Crystals that contain phosphorus: calculated bulk modulus, formation energy, density and volume per atom

For 12 crystals that contain phosphorus, the bulk modulus, formation energy, density and volume per atom were calculated with MACE-MPA-0 in MACE. The results are given in the following table.

\begin{tabular}{lrrrr}
\hline
crystal & bulk modulus (GPa) & formation energy (eV/atom) & density (g/cm³) & volume per atom (Å³) \\
\hline
GaIn4Sb4P (Cm) & 45 & -0.1367 & 5.341 & 32.6 \\
Ga3In3As2P4 (Cm) & 65 & -0.2920 & 4.629 & 24.7 \\
In6As5P (Pm) & 55 & -0.2435 & 5.196 & 29.1 \\
AlGa4InP6 (R3) & 81 & -0.4144 & 3.837 & 21.9 \\
BaNi2AsP (Cmme) & 65 & -0.7239 & 6.158 & 19.4 \\
Ga6P5N (Cm) & 56 & -0.2097 & 4.307 & 18.9 \\
Al5Sb2P3 (C2) & 77 & -0.4061 & 3.290 & 23.8 \\
In5Sb2P3 (Cm) & 53 & -0.1624 & 5.040 & 30.0 \\
Sc2AlGa3P5N (P31m) & 67 & -0.5235 & 3.319 & 20.6 \\
Al2PN (Ima2) & 112 & -0.8065 & 2.731 & 15.0 \\
B3PN2 (Cmc2\_1) & 199 & -0.4188 & 3.101 & 8.2 \\
Al8Sb4As3P (R3m) & 63 & -0.2988 & 3.837 & 25.9 \\
\hline
\end{tabular}

The data indicate that bulk modulus and formation energy tend to move in opposite directions. A higher bulk modulus is mostly accompanied by a lower formation energy. One exception is AlGa4InP6, compared with BaNi2AsP. Although the bulk modulus of AlGa4InP6 is higher (81 GPa against 65 GPa), its formation energy (-0.4144 eV/atom) is higher than that of BaNi2AsP (-0.7239 eV/atom).